For 7 films that contain indium, we calculated the ionisation energy and band gap with PBE, using VASP. The results are collected in the table.

```
crystal	crystal structure	film	ionisation energy (eV)	band gap (eV)
Ga3InSb4(11-20)	R3m	6.7 Å	4.61	0.148
Ga3InN4(10-10)	–	11 Å, In at the surface	4.77	0.391
Sc2InN3(001)	Immm	9.7 Å	3.78	0.738
GaIn2As2P(100)	I-4m2	8.4 Å	4.95	0.898
AlIn2SbAs2(11-20)	P3m1	8.7 Å	4.92	0.970
Ga2In3As4P(11-20)	R3m	4.2 Å	5.22	1.571
AlInHgO4(11-20)	R3m	5.0 Å	6.73	1.697
```

In most cases, the crystals whose ionisation energy is higher are also those whose band gap is larger. One exception is Ga3InSb4(11-20), whose ionisation energy of 4.61 eV is higher than the 3.78 eV of Sc2InN3(001), whilst its band gap, 0.148 eV, is smaller than 0.738 eV.